Density of states near the Fermi level and minimum optical phonon frequency of crystals that contain lead

Each row gives density of states near the Fermi level and minimum optical phonon frequency for one of 6 crystals that contain lead. The numbers were calculated with r2SCAN+rVV10, using the unnamed code.

```
crystal,structure,DOS within 0.2 eV of the Fermi level (states/eV per atom),min. optical phonon at Γ (cm⁻¹)
Ti2CdPb,Pmmm,0.71,72
PbSO,P4/nmm,0.63,-104
AlPbTe3,P-31m,0.60,-38
CoPbH3,Cmcm,0.44,-46
NiCu2Pb,Heusler,0.44,114
Ge3Pb,P-4m2,0.08,45
```

Ti2CdPb has the highest density of states near the Fermi level here (0.71 states/eV per atom). Ge3Pb has the lowest (0.08 states/eV per atom). The table shows no clear link between minimum optical phonon frequency and density of states near the Fermi level.

A negative frequency in the table below is an imaginary one. Its presence tells us the structure cannot stay in this form.